The surface energy and band gap shown for these 11 films that contain indium come from PBEsol calculations run in VASP.

| crystal | crystal structure | film | surface energy (J/m²) | band gap (eV) |
|---|---|---|---|---|
| Y2AlInN4(11-20) | P3m1 | 3.6 Å | 1.096 | 1.47 |
| Ga2InAsP2(010) | Imm2 | 12.0 Å | 0.831 | 0.56 |
| Li5In4(0001) | P-3m1 | 8.8 Å | 0.656 | 0.00 |
| InBSbN(11-20) | R3m | 5.4 Å | 0.661 | 0.00 |
| GaInAsP(010) | Pm | 6.1 Å | 0.696 | 0.59 |
| Al3GaInAs5(100) | Imm2 | 8.1 Å | 0.714 | 0.87 |
| AlIn2As2P(010) | Imm2 | 12.5 Å | 0.567 | 1.00 |
| In3Sb2As(11-20) | P-3m1 | 6.2 Å | 0.638 | 0.00 |
| In2SbP(11-20) | R-3m | 3.9 Å | 0.504 | 0.00 |
| Sc3GaIn2N6(010) | C2/m | 9.6 Å | 2.023 | 0.68 |
| In2S3(0001) | R-3c | 5.9 Å | 0.336 | 1.34 |

The surface energy and the band gap vary here without a clear connection. Averaged over the 3 crystals that contain antimony, the band gap is 0.00 eV, against 0.81 eV for the rest.